Band gap and ionisation energy across films with (010) faces

What follows is a table of 14 films with (010) faces. The band gap and ionisation energy in it were calculated at the PBE0@PBE level with GPAW. The crystal structures were relaxed beforehand with LDA, not with the method used for these values.

```
crystal          crystal structure    film  band gap (eV)  ionisation energy (eV)
YTaO4(010)                    P2/c  10.7 Å            6.9                   9.220
ZrHfO4(010)                   Pmmn   3.5 Å            6.2                   7.534
Ta2O5(010)                    Cmmm   6.5 Å            4.5                   7.188
ZrO2(010)                   P2_1/c  10.4 Å            4.1                   5.068
SnSiO4(010)                   Cmmm   9.6 Å            4.0                   8.642
Ga2S3(010)                      Cc   9.5 Å            3.8                   7.201
ZnCdHgS3(010)                 Imm2   5.9 Å            3.1                   6.639
ZnCd2Te2Se(010)               Imm2   4.3 Å            3.1                   6.000
Si2GeN4(010)                P2_1/m   7.4 Å            3.1                   7.034
Al3GaSbAs3(010)                 Cm   4.1 Å            3.0                   6.118
Ga3AlAs4(010)                   Cm   7.9 Å            2.7                   5.984
Li2TaNbN4(010)                C2/m   7.6 Å            2.4                   5.309
SrLiSb(010)                   Pnma   9.5 Å            2.3                   3.765
Al3Sb2As(010)                 Imm2  12.7 Å            1.8                   5.578
```

The largest band gap in the table belongs to YTaO4(010) (6.9 eV). The smallest belongs to Al3Sb2As(010) (1.8 eV). On the whole, band gap and ionisation energy rise together here. Where the band gap is larger, the ionisation energy is usually higher as well. For ZrO2(010) and Al3GaSbAs3(010), the band gap is 4.1 eV and 3.0 eV, and the ionisation energy is 5.068 eV and 6.118 eV. Here the crystal with the larger band gap has the lower ionisation energy, against the tendency. The mean band gap is 5.1 eV for the 5 crystals that contain oxygen and 2.8 eV for all the others.